### Volume per atom and density of crystals that contain tantalum

We calculated the volume per atom and density of 9 crystals that contain tantalum with PBE, using the unnamed plane-wave code, and collected the results in the table. You can get the mean atomic mass from the formula alone, without any calculation of the crystal.

```
crystal          volume per atom (Å³)  density (g/cm³)  mean atomic mass (u)
TaNiN2 (R-3m)                    12.3              9.0                 66.91
Ta3B2N (P6/mmm)                  14.5             11.0                 96.41
TaI3 (P4/mbm)                    40.7              5.7                140.41
TaV (CsCl type)                  15.9             12.1                115.95
Sc4Ta (Pm-3m)                    23.1              5.2                 72.15
TaN2 (P6/mmm)                     9.4             12.3                 69.65
LaTa2GeN3 (P1)                   21.6              6.8                 87.92
Ta4In3 (P6/mmm)                  19.5             13.0                152.61
KTaO3 (P6/mmm)                   22.0              4.0                 53.61
```

The density ranges from 4.0 g/cm³ for KTaO3 up to 13.0 g/cm³ for Ta4In3. Compare the density and volume per atom columns: a higher density tends to go with a smaller volume per atom.

Not every pair follows this. For Ta4In3 and TaNiN2 the density is 13.0 g/cm³ and 9.0 g/cm³, and the volume per atom is 19.5 Å³ and 12.3 Å³, so Ta4In3 has the higher density but the larger volume per atom. Ta4In3 is denser than TaNiN2 even with a larger volume per atom, since its atoms weigh more on average: 152.61 u for Ta4In3 and 66.91 u for TaNiN2. PBE usually gives volumes slightly larger than measured ones, so its densities come out slightly too low.